# Computed densities of states near the Fermi level for crystals that contain copper

The values in this table come from PW91 calculations in VASP and cover the densities of states near the Fermi level of 13 crystals that contain copper. The crystal structures come from a prior relaxation with PBE. The mean atomic mass column derives from the formula of each crystal, not from the calculations.

| crystal | structure | DOS within 0.2 eV of the Fermi level (states/eV per atom) | mean atomic mass (u) |
|---|---|---|---|
| MgAl2Cu | Cmcm | 0.275 | 35.45 |
| CoCuAs4 | P-1 | 0.280 | 70.36 |
| CuGeO2 | P4/nmm | 0.300 | 42.04 |
| CuBiTe2 | P3m1 | 0.325 | 131.93 |
| NiCuAg4Ge2 | Pmm2 | 0.352 | 87.37 |
| NiCuAg4Sb2 | Pmm2 | 0.359 | 99.65 |
| Y2CuSnS6 | P-6m2 | 0.373 | 55.24 |
| NiCu7 | Im-3m | 0.427 | 62.94 |
| CdCu2Sn | P-6m2 | 0.467 | 89.55 |
| Sc2CuSiN4 | P-6m2 | 0.491 | 29.70 |
| Al4CuRu | I422 | 0.512 | 45.42 |
| CuO | P4_2/mmc | 0.564 | 39.77 |
| CuAuPtRu | Pmm2 | 1.137 | 139.17 |

We find no clear link between the mean atomic mass and the density of states near the Fermi level in this set. Of all entries, CuAuPtRu reaches the highest density of states near the Fermi level (1.137 states/eV per atom), while MgAl2Cu shows the lowest (0.275 states/eV per atom).

Calculations of this kind do not show whether all of these crystals can be made, and some of them exist only on paper.